# Table of Debye temperature, elastic constant C44, elastic constant C13 and longitudinal speed of sound for crystals of two elements

Below are the Debye temperature, elastic constant C44, elastic constant C13 and longitudinal speed of sound of 9 crystals of two elements. All values come from LDA calculations run in the unnamed plane-wave code.

| crystal | structure | elastic Debye temperature (K) | C44 (GPa) | C13 (GPa) | longitudinal speed of sound (km/s) |
|---|---|---|---|---|---|
| TlAg | P4/mmm | 71.4 | 4 | 71.89 | 2.460 |
| CdAg | P4/mmm | 192.2 | 62 | 111.68 | 3.684 |
| CdO | wurtzite | 200.9 | 18 | 103.94 | 4.379 |
| MoPb2 | P6_222 | 229.4 | 49 | 86.48 | 3.636 |
| TaCu | WC type | 268.4 | 61 | 108.22 | 4.314 |
| Al3Cd | P-6m2 | 296.9 | 28 | 64.08 | 4.875 |
| MoSn2 | P6_222 | 362.6 | 78 | 93.79 | 5.111 |
| AlAs | wurtzite | 381.4 | 32 | 37.84 | 5.820 |
| MoSi2 | P6_222 | 701.6 | 152 | 134.91 | 8.293 |

Crystals with a higher elastic constant C44 mostly have a higher elastic constant C13 as well. Compare MoPb2 and CdO: the elastic constant C44 is 49 GPa for MoPb2 and 18 GPa for CdO, while the elastic constant C13 is 86.48 GPa and 103.94 GPa. So the crystal with the higher elastic constant C44 here has the lower elastic constant C13.